## Crystals that contain lanthanum compared by minimum optical phonon frequency and elastic constant C12

Using the unnamed code with PBEsol, we obtained the minimum optical phonon frequency and elastic constant C12 of 10 crystals that contain lanthanum, listed in the table below.

```
crystal              min. optical phonon at Γ (cm⁻¹)  C12 (GPa)
LaYAl2O6 (P4/mmm)                              -79.0     133.40
La2O3 (P-3m1)                                  103.6     130.74
LaPt2 (cubic Laves)                             59.2     127.77
LaNiBP (P4/nmm)                                 59.6      98.32
LaAgSeO (P3m1)                                  46.2      89.36
LaGa3Pt (I4mm)                                  64.8      65.62
NaLaPb2O6 (P4/mmm)                            -136.3      61.09
KLaMoO4 (P4/nmm)                                52.7      52.66
La5Pb3Br (P6_3/mcm)                             35.1      41.73
CaLa2Se4 (I-42d)                                81.8      29.33
```

We find no clear link between the minimum optical phonon frequency and the elastic constant C12 for this set of crystals. LaYAl2O6 reaches the highest elastic constant C12 in the table (133.40 GPa), while CaLa2Se4 has the lowest (29.33 GPa).

In the phonon table, imaginary frequencies are written as negative numbers. Their presence means that this form of the structure is not stable.